# Calculated minimum direct gaps of crystals of space group Pm that contain sulfur

Calculated values (HSE06@PBE, GPAW) of the minimum direct gaps are tabulated for 14 crystals of space group Pm that contain sulfur. The crystal structures had been relaxed beforehand with PBE+D3(BJ). The column of mean atomic mass was obtained from the formula alone.

```
crystal,mean atomic mass (u),minimum direct gap (eV)
Al8Se5S3,44,1.891
Ga8Se5S3,66,1.872
GaInS2,62,1.803
WMo3Se3S5,72,1.723
Mo4Se3S5,65,1.666
W4Se3S5,94,1.610
W2Mo2Se5S3,88,1.578
Al8Te3Se3S2,56,1.570
HfSn3Se4S4,82,1.464
ZrHfSe2S2,82,1.458
Mo4Te3Se2S3,85,1.351
ZrHfSe3S,90,1.312
In8Se5S3,88,1.176
Sb4Te4SeS,111,0.578
```

Where the minimum direct gap is larger, the mean atomic mass is mostly lower. Against the tendency, the mean atomic mass of WMo3Se3S5 is higher than that of Al8Te3Se3S2 (72 u against 56 u), although WMo3Se3S5 has the larger minimum direct gap (1.723 eV against 1.570 eV). Split by whether they contain tellurium, the crystals give mean minimum direct gaps of 1.166 eV (3 crystals) and 1.596 eV (the rest).